Computed minimum direct gap and surface energy for films that contain sodium

For 8 films that contain sodium, we calculated the minimum direct gap and surface energy with PBEsol in FLEUR, and the results are collected in the table below.

| crystal | crystal structure | film | minimum direct gap (eV) | surface energy (J/m²) |
|---|---|---|---|---|
| Na3Sb(10-11) | P6_3/mmc | 8.3 Å | 0.3 | 0.4 |
| NaLiCl2(11-20) | R-3m | 11.3 Å | 4.8 | 0.3 |
| NaBr(110) | rock salt | 16.7 Å | 3.7 | 0.3 |
| Na2BrCl(110) | P4/mmm | 14.4 Å | 4.6 | 0.1 |
| NaAgCl2(110) | P4/mmm | 11.0 Å | 2.6 | 0.2 |
| NaBiS2(11-20) | R-3m | 4.0 Å | 2.5 | 0.3 |
| Na3P(0001) | P6_3/mmc | 17.5 Å | 0.5 | 0.4 |
| NaH(001) | rock salt | 7.2 Å | 4.4 | 0.2 |

Of all entries, NaLiCl2(11-20) has the largest minimum direct gap (4.8 eV) and Na3Sb(10-11) the smallest (0.3 eV). Across the table, minimum direct gap and surface energy broadly move in opposite directions. Exceptions do occur. NaLiCl2(11-20) has a larger minimum direct gap than NaAgCl2(110) (4.8 eV against 2.6 eV), yet its surface energy is higher (0.3 J/m² against 0.2 J/m²).